### Crystals of space group P-6m2 that contain arsenic: lattice parameter a, density and maximum zone-centre phonon frequency without LO shift

The table lists the lattice parameter a, density and maximum zone-centre phonon frequency without LO shift of 7 crystals of space group P-6m2 that contain arsenic, calculated with LDA in SIESTA 5.4.2.

| crystal | a (Å) | density (g/cm³) | max. phonon at Γ, no LO shift (cm⁻¹) |
|---|---|---|---|
| B2AsN | 3.0315 | 3.630 | 1228.29 |
| TaAsCl | 3.0573 | 8.618 | 303.94 |
| TaAsBr | 3.1680 | 9.360 | 228.76 |
| BAs | 3.3706 | 4.024 | 838.64 |
| TaAsI | 3.5123 | 9.621 | 215.14 |
| K2ZnCdAs2 | 4.3531 | 4.253 | 245.84 |
| K2ZnHgAs2 | 4.3739 | 5.179 | 220.04 |

The lattice parameter a and the maximum zone-centre phonon frequency without LO shift mostly move in opposite directions across the table. BAs and TaAsCl go the other way. BAs has the larger lattice parameter a, 3.3706 Å against 3.0573 Å, and still its maximum zone-centre phonon frequency without LO shift is higher, 838.64 cm⁻¹ against 303.94 cm⁻¹. The lattice parameter a hardly separates B2AsN (3.0315 Å) from TaAsCl (3.0573 Å), while the maximum zone-centre phonon frequency without LO shift does: 1228.29 cm⁻¹ against 303.94 cm⁻¹.

LDA tends to give slightly smaller volumes than measured, and therefore slightly higher densities.